Fermi velocities for a set of crystals that contain copper

Using VASP with r2SCAN+rVV10, I obtained Fermi velocities for 7 crystals that contain copper. These are listed in the table. The crystal structures were relaxed beforehand with PBEsol. I derived the mean atomic mass from each formula. It is not a calculated result.

| crystal | mean Fermi velocity (×10⁵ m/s) | mean atomic mass (u) |
|---|---|---|
| InNiCuSn (F-43m) | 7.3 | 88.94 |
| CuRh (Cmmm) | 3.6 | 83.23 |
| CuAsPI (Pmm2) | 7.5 | 74.09 |
| CoCu (Cmmm) | 4.5 | 61.24 |
| NiCu (R-3m) | 4.0 | 61.12 |
| Co2NiCu (I4/mmm) | 3.3 | 60.03 |
| CuO (P4_2/mmc) | 3.1 | 39.77 |

The mean atomic mass and the Fermi velocity tend to rise together: a higher mean atomic mass usually comes with a higher Fermi velocity. This does not hold for CuRh and CoCu. Although CuRh has the higher mean atomic mass (83.23 u against 61.24 u), its Fermi velocity of 3.6 ×10⁵ m/s is lower than that of CoCu, 4.5 ×10⁵ m/s. I find the highest Fermi velocity for CuAsPI (7.5 ×10⁵ m/s) and the lowest for CuO (3.1 ×10⁵ m/s).